# Computed values for crystals of two elements: volume per atom and density

For 10 crystals of two elements, the volume per atom and density were calculated with RPBE, using SIESTA, and are collected in the table below. The mean atomic mass is not a result of the calculations. It follows directly from the chemical formula.

| crystal | structure | volume per atom (Å³) | density (g/cm³) | mean atomic mass (u) |
|---|---|---|---|---|
| CaHg5 | P6/mmm | 25.19 | 11.458 | 174 |
| HfN | WC type | 12.34 | 12.950 | 96 |
| AlSb | wurtzite | 30.92 | 3.994 | 74 |
| SnO | rock salt | 17.51 | 6.386 | 67 |
| Mg2Cd | Cmcm | 22.06 | 4.040 | 54 |
| GaP | wurtzite | 21.78 | 3.838 | 50 |
| NbAl2 | P6/mmm | 16.65 | 4.882 | 49 |
| MnO | R-3m | 11.36 | 5.182 | 35 |
| Ti2O3 | R-3c | 10.79 | 4.423 | 29 |
| Be2Cu | cubic Laves | 9.24 | 4.887 | 27 |

The largest volume per atom belongs to AlSb, at 30.92 Å³. The smallest volume per atom belongs to Be2Cu, at 9.24 Å³. As a tendency, a higher mean atomic mass goes with a larger volume per atom. A few crystals may depart from it. Compare HfN with Mg2Cd: the mean atomic mass is higher for HfN (96 u) than for Mg2Cd (54 u), while the volume per atom of HfN (12.34 Å³) is smaller than that of Mg2Cd (22.06 Å³). This is an exception to the tendency. A mean volume per atom of 13.22 Å³ is found for the 3 crystals that contain oxygen, against 19.74 Å³ for the remaining ones.